Listed here are 10 crystals that contain cadmium together with their volume per atom, formation energy and density, which were computed with PBEsol using Quantum ESPRESSO. The mean atomic mass listed in the table is not a result of the calculations but follows directly from the chemical formula.

```
crystal     structure  mean atomic mass (u)  volume per atom (Å³)  formation energy (eV/atom)  density (g/cm³)
Mn5CdSe        P4/mmm                    67                 14.23                        0.28              7.8
CdAg            Fd-3m                   110                 18.10                       -0.04             10.1
ZnCdHg2Te4       Pmm2                   136                 32.85                       -0.24              6.9
BaSrCd10       P6/mmm                   112                 24.53                       -0.24              7.6
MgCd4Te5          R3m                   111                 34.15                       -0.46              5.4
Cd5HgS6            Pm                    80                 24.93                       -0.55              5.3
MgCd5S6          P3m1                    65                 24.45                       -0.76              4.4
ZnCdO2           P3m1                    52                 13.88                       -1.19              6.3
CdSnO3            R-3                    56                 12.98                       -1.50              7.1
Mg4Cd3O7         Imm2                    39                 13.58                       -1.94              4.8
```

The formation energy and the mean atomic mass tend to rise together: where the formation energy is higher, the mean atomic mass is mostly higher too. The tendency does not hold for every pair. Mn5CdSe has the higher formation energy (0.28 eV/atom against -0.46 eV/atom for MgCd4Te5), yet its mean atomic mass of 67 u is lower than that of MgCd4Te5, at 111 u. Averaged over the 3 entries that contain oxygen, the formation energy is -1.54 eV/atom, compared with -0.29 eV/atom for the rest. Of all the crystals in the table, Mn5CdSe shows the highest formation energy (0.28 eV/atom) and Mg4Cd3O7 the lowest (-1.94 eV/atom).